For each of 13 crystals with the fluorite structure that contain oxygen, the formation energy and lattice parameter a were calculated with PBEsol, using VASP, and are entered in the table.

| crystal | formation energy (eV/atom) | a (Å) |
|---|---|---|
| BaO2 | -1.147 | 6.065 |
| SbO2 | -1.126 | 5.238 |
| ZrO2 | -3.523 | 5.067 |
| IrO2 | -0.509 | 4.904 |
| MoO2 | -1.777 | 4.900 |
| TcO2 | -1.283 | 4.800 |
| TiO2 | -2.914 | 4.783 |
| GeO2 | -1.127 | 4.776 |
| RuO2 | -0.989 | 4.773 |
| VO2 | -2.170 | 4.697 |
| CrO2 | -1.743 | 4.654 |
| SiO2 | -1.762 | 4.547 |
| CO2 | 2.105 | 4.425 |

No clear trend links the formation energy to the lattice parameter a here. In the series CO2 2.105 eV/atom, SiO2 -1.762 eV/atom, GeO2 -1.127 eV/atom, where a single element is exchanged down its group, the formation energy does not move consistently either way.